RPBE calculations in VASP 6.6.1 give the minimum direct gap and ionisation energy shown below for 9 films with (110) faces. All crystal structures had been relaxed with PBE before these calculations.

```
crystal,crystal structure,film,minimum direct gap (eV),ionisation energy (eV)
TiSiO4(110),I4_1md,8.8 Å,2.318,7.626
SiO2(110),rutile,9.0 Å,3.435,7.606
ZnO(110),zinc blende,9.8 Å,1.203,5.805
HfSiO4(110),F-43m,8.7 Å,0.651,5.802
CdTe(110),zinc blende,9.3 Å,1.487,5.244
InN(110),zinc blende,10.7 Å,0.452,5.039
SiGe(110),zinc blende,"11.9 Å, H-capped",1.099,4.479
InBi(110),zinc blende,9.7 Å,0.194,4.043
ScN(110),rock salt,6.4 Å,1.185,3.342
```

Of all entries, TiSiO4(110) has the highest ionisation energy, at 7.626 eV, and ScN(110) the lowest, at 3.342 eV. Where the minimum direct gap is larger, the ionisation energy is usually higher too.

This does not hold for ScN(110) and InN(110). Although ScN(110) has the larger minimum direct gap (1.185 eV against 0.452 eV), its ionisation energy of 3.342 eV is lower than the 5.039 eV of InN(110). With almost equal minimum direct gaps of 1.203 eV and 1.185 eV, ZnO(110) and ScN(110) still differ clearly in ionisation energy: 5.805 eV against 3.342 eV. Mean ionisation energy: 6.710 eV for the 4 crystals that contain oxygen, 4.429 eV for the others.